The values of lattice parameter c and volume per atom in this table are calculated, not measured. They come from r2SCAN+rVV10 runs in the unnamed code for 7 crystals with the rutile structure.

<table>
<tr><th>crystal</th><th>c (Å)</th><th>volume per atom (Å³)</th></tr>
<tr><td>NiO2</td><td>2.87</td><td>8.6</td></tr>
<tr><td>TiO2</td><td>2.95</td><td>10.3</td></tr>
<tr><td>IrO2</td><td>3.16</td><td>10.5</td></tr>
<tr><td>CoF2</td><td>3.20</td><td>11.4</td></tr>
<tr><td>ZrO2</td><td>3.25</td><td>12.8</td></tr>
<tr><td>CS2</td><td>5.76</td><td>26.4</td></tr>
<tr><td>Te2C</td><td>4.58</td><td>35.7</td></tr>
</table>

The lattice parameter c and the volume per atom tend to rise together. Some crystals do not follow this. CS2 and Te2C do not fit the tendency. The lattice parameter c is 5.76 Å for CS2 and 4.58 Å for Te2C. The volume per atom is 26.4 Å³ for CS2 and 35.7 Å³ for Te2C, so the volume per atom of CS2 is smaller. The volume per atom ranges from 8.6 Å³ for NiO2 to 35.7 Å³ for Te2C.